# Longitudinal speed of sound, density, Debye temperature and formation energy of crystals of three elements

Calculations with PET-MAD-S 1.6 in UPET gave the longitudinal speed of sound, density, Debye temperature and formation energy of 11 crystals of three elements, which are listed in the table.

<table>
<tr><th>crystal</th><th>longitudinal speed of sound (km/s)</th><th>density (g/cm³)</th><th>elastic Debye temperature (K)</th><th>formation energy (eV/atom)</th></tr>
<tr><td>Na3LuF6 (P2_1/c)</td><td>4.096</td><td>4.4</td><td>310.66</td><td>-3.5489</td></tr>
<tr><td>Zr3TaC4 (Pm-3m)</td><td>7.170</td><td>8.3</td><td>615.39</td><td>-0.9693</td></tr>
<tr><td>NbMoS4 (Pmn2_1)</td><td>6.141</td><td>4.7</td><td>469.88</td><td>-0.8794</td></tr>
<tr><td>TaAlRu2 (Heusler)</td><td>5.687</td><td>11.7</td><td>435.26</td><td>-0.8270</td></tr>
<tr><td>Al5Sb2As3 (Cm)</td><td>5.194</td><td>3.9</td><td>334.44</td><td>-0.4462</td></tr>
<tr><td>NbWC (P4/nmm)</td><td>6.084</td><td>12.2</td><td>464.48</td><td>-0.4282</td></tr>
<tr><td>Li2InPb (I4/mmm)</td><td>2.857</td><td>6.7</td><td>180.07</td><td>-0.3289</td></tr>
<tr><td>Ga2BP3 (P3m1)</td><td>6.982</td><td>3.9</td><td>531.05</td><td>-0.2947</td></tr>
<tr><td>Ta4RuOs3 (C2)</td><td>4.244</td><td>18.1</td><td>297.49</td><td>-0.2768</td></tr>
<tr><td>Cu3SbS4 (P1)</td><td>4.107</td><td>4.8</td><td>234.09</td><td>-0.2548</td></tr>
<tr><td>MgSc3Ag4 (Im-3m)</td><td>4.264</td><td>6.2</td><td>269.28</td><td>-0.2248</td></tr>
</table>

In most pairs of crystals, the one with the higher Debye temperature also had the higher longitudinal speed of sound. Not every pair followed it. Na3LuF6 had a higher Debye temperature than MgSc3Ag4 (310.66 K against 269.28 K), but a longitudinal speed of sound of 4.096 km/s, which was lower than the 4.264 km/s of MgSc3Ag4.